The minimum direct gaps of crystals of space group P3m1

The minimum direct gaps of 14 crystals of space group P3m1 are shown below. They were computed with CP2K at the PBE level. Before the calculations, all structures were relaxed with r2SCAN. The column for mean atomic mass is taken from the formula of each crystal. It is not a calculated result.

<table>
<tr><th>crystal</th><th>mean atomic mass (u)</th><th>minimum direct gap (eV)</th></tr>
<tr><td>Si7GeC8</td><td>23</td><td>3.325</td></tr>
<tr><td>Al3Ga5N8</td><td>34</td><td>2.485</td></tr>
<tr><td>Sc3Ga5N8</td><td>37</td><td>2.057</td></tr>
<tr><td>SiGeSn4O8</td><td>50</td><td>1.522</td></tr>
<tr><td>TiSi5C6</td><td>22</td><td>1.490</td></tr>
<tr><td>HfSi5C6</td><td>33</td><td>1.305</td></tr>
<tr><td>TiSiC2</td><td>25</td><td>1.296</td></tr>
<tr><td>CdZnS2</td><td>60</td><td>1.227</td></tr>
<tr><td>ZrSi5C6</td><td>25</td><td>0.991</td></tr>
<tr><td>MgZn4O5</td><td>37</td><td>0.969</td></tr>
<tr><td>ZnCdSe2</td><td>84</td><td>0.614</td></tr>
<tr><td>Ga5In3N8</td><td>50</td><td>0.431</td></tr>
<tr><td>SiSn</td><td>73</td><td>0.407</td></tr>
<tr><td>AlGa2Sb3</td><td>89</td><td>0.273</td></tr>
</table>

Among these crystals, the minimum direct gap is largest for Si7GeC8 and smallest for AlGa2Sb3. The values are 3.325 eV and 0.273 eV. Crystals with a larger minimum direct gap mostly have a lower mean atomic mass. SiGeSn4O8 goes against this tendency when set beside ZrSi5C6. Its minimum direct gap is larger (1.522 eV against 0.991 eV). Its mean atomic mass is higher (50 u against 25 u).